**Maximum zone-centre phonon frequency without LO shift and mean nearest-neighbour distance of crystals of three elements**

UPET calculations with PET-OMat-S gave the maximum zone-centre phonon frequency without LO shift and mean nearest-neighbour distance of the 10 crystals of three elements set out in the table. The mean atomic mass given in the table is simply taken from the formula of each crystal.

```
crystal	structure	max. phonon at Γ, no LO shift (cm⁻¹)	mean nearest-neighbour distance (Å)	mean atomic mass (u)
ZnCdBi4	F222	127.5	2.894	169.0
NbWMo2	C2/m	265.5	2.768	117.2
CdHg5S6	C2	339.1	2.403	109.0
CuAg2Sn	P2_1/m	161.3	2.782	99.5
NbPt2Si3	Pmc2_1	391.1	2.473	94.6
TaNbSi2	Pmmm	382.5	2.602	82.5
Zn2NiPd	Pmmm	221.5	2.572	74.0
Nb2GeC	P6_3/mmc	598.2	2.351	67.6
CoPdSi	P-62m	393.0	2.353	64.5
TiSiN	I4_1md	634.8	1.964	30.0
```

The highest maximum zone-centre phonon frequency without LO shift in the table belongs to TiSiN (634.8 cm⁻¹), and the lowest to ZnCdBi4 (127.5 cm⁻¹). Taken across the table, the crystals with the higher maximum zone-centre phonon frequency without LO shift mostly show the smaller mean nearest-neighbour distance.

Compare NbWMo2 and Zn2NiPd. Although NbWMo2 has the higher maximum zone-centre phonon frequency without LO shift (265.5 cm⁻¹, with 221.5 cm⁻¹ for Zn2NiPd), its mean nearest-neighbour distance is larger, at 2.768 Å against 2.572 Å. Of the crystals listed, 4 contain silicon. Their mean maximum zone-centre phonon frequency without LO shift is 450.4 cm⁻¹, whilst the others come to 285.5 cm⁻¹.